## Crystals of four elements: minimum direct gaps

With HSE06@PBE in GPAW, we calculate the minimum direct gaps of 8 crystals of four elements and list them below. All structures here are relaxed beforehand with PBE. The formula fixes the mean atomic mass, so no calculation enters it.

| crystal | structure | minimum direct gap (eV) | mean atomic mass (u) |
|---|---|---|---|
| Ba4HgSnS6 | P-3m1 | 1.7 | 88.42 |
| BeCdTeSe | P3m1 | 1.0 | 82.00 |
| RbLuSO | R3m | 3.1 | 77.12 |
| Sr2TaInO6 | Fm-3m | 5.7 | 56.70 |
| Rb6AlGaO6 | Cm | 4.0 | 50.39 |
| Zr2HfGeO8 | P-4m2 | 2.3 | 46.80 |
| CsRbGeF6 | P3m1 | 8.1 | 45.00 |
| NaLaZr2O6 | P4/mmm | 5.2 | 44.03 |

We find the largest minimum direct gap for CsRbGeF6, at 8.1 eV, and the smallest minimum direct gap for BeCdTeSe, at 1.0 eV. Where the minimum direct gap is larger, the mean atomic mass tends to be lower. The tendency fails for Sr2TaInO6 against Zr2HfGeO8: the minimum direct gap of Sr2TaInO6 is larger (5.7 eV versus 2.3 eV), and still its mean atomic mass is higher (56.70 u versus 46.80 u).

Keep in mind that calculations like these do not reveal whether the crystals can all be made. Some of them exist only on paper.